On the density of states near the Fermi level and Fermi velocity of crystals of two elements

Using FLEUR with PBE, we computed density of states near the Fermi level and Fermi velocity for 6 crystals of two elements. The values follow. The geometries come from an earlier PBEsol relaxation. Unlike the other columns, the mean atomic mass follows from the formula alone.

| crystal | structure | DOS within 0.2 eV of the Fermi level (states/eV per atom) | mean atomic mass (u) | mean Fermi velocity (×10⁵ m/s) |
|---|---|---|---|---|
| AgAu3 | P-3m1 | 0.3 | 174.69 | 12.716 |
| In2Au | antifluorite | 0.3 | 142.20 | 11.434 |
| GaAs | rock salt | 0.6 | 72.32 | 9.406 |
| WSi | WC type | 0.3 | 105.96 | 4.880 |
| MoP | I4_1md | 0.6 | 63.46 | 4.069 |
| TiRh | CsCl type | 1.4 | 75.39 | 3.498 |

Broadly, a crystal with a higher density of states near the Fermi level has a lower Fermi velocity. This does not hold for GaAs and WSi. Although GaAs has the higher density of states near the Fermi level (0.6 states/eV per atom against 0.3 states/eV per atom), its Fermi velocity of 9.406 ×10⁵ m/s is higher than the 4.880 ×10⁵ m/s of WSi. The highest Fermi velocity belongs to AgAu3 (12.716 ×10⁵ m/s), the lowest to TiRh (3.498 ×10⁵ m/s).